# Computed band gap on the k-point mesh, maximum atomic spin moment and volume per atom for crystals that contain oxygen

For 17 crystals that contain oxygen, the band gap on the k-point mesh, maximum atomic spin moment and volume per atom given here were obtained from PBE+U calculations carried out with VASP. Zero stands for any gap under 0.1 eV.

```
crystal,structure,gap on the k-point mesh (eV),max. spin moment of an atom (μB),volume per atom (Å³)
Cr2OsO6,P4_2/mnm,0.00,2.89,10.68
Mn3NiSi2O8,Imma,1.83,4.63,10.76
NaCrSi2O6,C2/c,3.04,2.92,10.99
Fe4SiO7,P3,1.73,4.24,11.01
NaLiV3O7,Fmmm,1.53,0.99,11.11
TiVCuO4,C2/m,0.40,1.88,11.15
Li2V3SbO8,R-3m,1.91,1.88,11.39
Mn2CoWO6,R3,2.21,4.60,11.74
Sr4ZrCr3O12,Cmmm,0.00,2.10,12.45
Mn3FeSn2O8,C2/m,0.11,4.60,12.77
NbFeO4,P-1,2.69,4.29,13.29
TiMnTlO4,Pnma,1.38,3.87,14.26
Ca4Cr6CoO16,I-4m2,0.65,3.52,15.25
CoHg4O5,C2/m,0.00,2.74,15.76
Mn2PbO4,Ama2,0.00,3.94,16.41
K2NaVO3,P4_2/mnm,1.93,0.00,17.50
MnTl4O4,P-1,0.45,4.49,20.34
```

No consistent pattern links the band gap on the k-point mesh to the maximum atomic spin moment among the crystals listed. The 4 crystals that contain vanadium have a mean maximum atomic spin moment of 1.19 μB, while the remaining ones average 3.76 μB. Similar band gaps on the k-point mesh, 1.91 eV for Li2V3SbO8 and 1.93 eV for K2NaVO3, go here with distinctly different maximum atomic spin moments, 1.88 μB and 0.00 μB. The maximum atomic spin moment ranges from 0.00 μB for K2NaVO3 up to 4.63 μB for Mn3NiSi2O8.